Band gaps for crystals that contain aluminium: calculated values

Here we have 9 crystals that contain aluminium. Their band gaps were computed with r2SCAN, using VASP 6.6.1. The geometries come from an earlier relaxation with PBE. The mean atomic mass in the table is not a calculated result: it follows directly from the chemical formula.

```json
[
  {"crystal": "Al2CoCuRu2", "structure": "Cmmm", "band gap (eV)": 0.000, "mean atomic mass (u)": 63.10},
  {"crystal": "Al4Ga4P7N", "structure": "Cm", "band gap (eV)": 0.548, "mean atomic mass (u)": 38.60},
  {"crystal": "YSc3AlN5", "structure": "R3m", "band gap (eV)": 0.509, "mean atomic mass (u)": 32.08},
  {"crystal": "YSc2Al2P5", "structure": "R3m", "band gap (eV)": 0.000, "mean atomic mass (u)": 38.77},
  {"crystal": "LiAlO2", "structure": "R-3m", "band gap (eV)": 7.104, "mean atomic mass (u)": 16.48},
  {"crystal": "Al4InSb4As", "structure": "R3m", "band gap (eV)": 0.147, "mean atomic mass (u)": 78.47},
  {"crystal": "AlGa", "structure": "P-3m1", "band gap (eV)": 0.000, "mean atomic mass (u)": 48.35},
  {"crystal": "AlGaIn2Sb4", "structure": "R3m", "band gap (eV)": 0.000, "mean atomic mass (u)": 101.67},
  {"crystal": "LaAlO3", "structure": "I4/mcm", "band gap (eV)": 4.046, "mean atomic mass (u)": 42.78}
]
```

For most of these crystals, a higher mean atomic mass goes along with a smaller band gap. Look at Al4InSb4As and YSc2Al2P5 to see that the rule is not strict: Al4InSb4As has a higher mean atomic mass (78.47 u against 38.77 u), but a larger band gap (0.147 eV against 0.000 eV).